### Crystals that contain oxygen: density and mean nearest-neighbour distance

The calculations cover 21 crystals that contain oxygen. They were run with SevenNet-l3i5 in SevenNet 0.13.0. The table collects the resulting density and mean nearest-neighbour distance. The column for mean atomic mass comes from the chemical formula alone.

| crystal | structure | density (g/cm³) | mean atomic mass (u) | mean nearest-neighbour distance (Å) |
|---|---|---|---|---|
| BaSrZrPbO6 | F-43m | 6.608 | 62 | 2.288 |
| ZrNbPb2O6 | P4/mmm | 7.969 | 69 | 2.234 |
| Ba3CaNb2O9 | P-3m1 | 5.635 | 52 | 2.208 |
| Sc2CO | P-6m2 | 3.457 | 29 | 2.188 |
| Sn2Bi2O7 | Fd-3m | 8.223 | 70 | 2.158 |
| Mg4CdO5 | R-3m | 4.620 | 29 | 2.156 |
| GaIn3O6 | R32 | 6.795 | 51 | 2.107 |
| NaNiO2 | R-3m | 4.583 | 28 | 2.106 |
| SrPbSb4O12 | P-31m | 5.923 | 54 | 2.086 |
| ZrHfGe2O8 | Pmm2 | 7.248 | 45 | 2.073 |
| Ca2VTeO6 | C2/m | 4.614 | 35 | 2.063 |
| CoSbO4 | I-4m2 | 5.463 | 41 | 1.996 |
| NbIrRu2O8 | Cmm2 | 7.599 | 51 | 1.993 |
| LuScAl2O6 | I-42m | 6.284 | 37 | 1.940 |
| MgZnAl4O8 | F-43m | 3.959 | 23 | 1.939 |
| MgTi2GeO6 | R3 | 4.201 | 29 | 1.939 |
| AlInCu2O4 | P312 | 5.703 | 42 | 1.915 |
| VGaO4 | Cmmm | 4.966 | 31 | 1.904 |
| BeO | rock salt | 3.420 | 13 | 1.824 |
| CaSiO3 | R-3c | 2.692 | 23 | 1.749 |
| VAlO4 | P6_3mc | 1.809 | 24 | 1.733 |

Of all crystals in the table, Sn2Bi2O7 has the highest density, at 8.223 g/cm³. The lowest density belongs to VAlO4, at 1.809 g/cm³. Crystals with a higher mean atomic mass mostly have a higher density as well. This is a tendency, not a strict rule. SrPbSb4O12 and ZrHfGe2O8 do not fit the tendency. SrPbSb4O12 has a higher mean atomic mass (54 u, against 45 u for ZrHfGe2O8). Its density is lower all the same (5.923 g/cm³, against 7.248 g/cm³). SrPbSb4O12 is less dense than ZrHfGe2O8, even with heavier atoms. The explanation lies in how much room they take. In SrPbSb4O12, each atom occupies 15.168 Å³. In ZrHfGe2O8, each occupies 10.367 Å³. With density set by mass over volume per atom, this is the full reason.